## Electron affinity and band gap in sheets that contain selenium

Here we look at 14 sheets that contain selenium. The table shows their electron affinity and band gap. We calculated these values with LDA, using SIESTA. The crystal structures were relaxed before these calculations. This was done with another method, PBE+D3(BJ).

```
crystal                     form  electron affinity (eV)  band gap (eV)
NbSeSBr2            single layer                     3.9           1.43
Ga3Se2S             single layer                     3.9           2.10
WSe2                    2 layers                     4.1           1.29
Al2SeS       parallel, Se over S                     4.1           1.68
WMoSe4                  3 layers                     4.3           0.99
MoSe2                   5 layers                     4.5           0.83
Sb2Se3                  4 layers                     4.5           0.74
AlAuSe2                 4 layers                     4.5           0.41
BiSbTe2Se               3 layers                     4.7           0.32
Bi3SbTe3Se3             2 layers                     4.9           0.40
BiSb3Te3Se3             2 layers                     5.0           0.40
Re3Se4Cl                2 layers                     5.3           1.10
SnSe2                   2 layers                     5.6           0.57
TiSnSe4                 2 layers                     5.6           0.00
```

The table contains 3 crystals that contain sulfur. For these, the mean electron affinity comes to 4.0 eV. For all others it comes to 4.8 eV. Now compare the band gap with the electron affinity. Crystals with a larger band gap mostly have a smaller electron affinity. This is a tendency, not a strict rule. Be careful with this trend. For Re3Se4Cl, the band gap is 1.10 eV and the electron affinity is 5.3 eV. For AlAuSe2, the band gap is 0.41 eV and the electron affinity is 4.5 eV. Here the larger band gap comes with an electron affinity that is larger. Likewise, SnSe2 and BiSbTe2Se do not fit the tendency. The band gap of SnSe2, 0.57 eV, is larger than the 0.32 eV of BiSbTe2Se. Even so, SnSe2 has the larger electron affinity. Its value is 5.6 eV, while BiSbTe2Se has 4.7 eV.